## Results for point defects in crystals that contain sulfur: maximum gap near the Fermi level, maximum atomic spin moment and distance to the site's neighbours

Calculations with PBE in GPAW give the maximum gap near the Fermi level, maximum atomic spin moment and distance to the site's neighbours for each of the 9 point defects in crystals that contain sulfur in the table.

| crystal | crystal structure | defect | max. gap near the Fermi level (eV) | max. spin moment of an atom (μB) | mean distance to neighbours (Å) |
|---|---|---|---|---|---|
| MoS2 | – | 25% Fe, sheet | 0.32 | 1.953 | 2.3543 |
| LiInS2 | I-42d | 6.25% Sb | 0.68 | 0.285 | 2.8072 |
| Na5AuSO2 | P4/mmm | Pb-doped, cell of 36 atoms | 1.09 | 0.117 | 2.2344 |
| ZnS | P6_3mc | Sb-doped, cell of 32 atoms | 1.20 | 0.220 | 2.7013 |
| MoSeS | – | Ta-doped, sheet, cell of 36 atoms | 1.23 | 0.092 | 2.5221 |
| Y3BePS4 | P-43m | C-doped, cell of 36 atoms | 1.28 | 0.161 | 2.9037 |
| LiYS2 | R-3m | 14.3% Ti | 1.46 | 0.649 | 2.5522 |
| GaS | – | 12.5% As, sheet | 1.48 | 0.163 | 2.4049 |
| Li4SeS | R-3m | 25% As | 1.94 | 0.244 | 2.6071 |

Comparing the maximum atomic spin moment with the maximum gap near the Fermi level, no clear pattern appears in these data. No crystal in the table has a maximum atomic spin moment above that of MoS2 with 25% Fe, which is 1.953 μB, and none has one below that of Ta-doped MoSeS, which is 0.092 μB.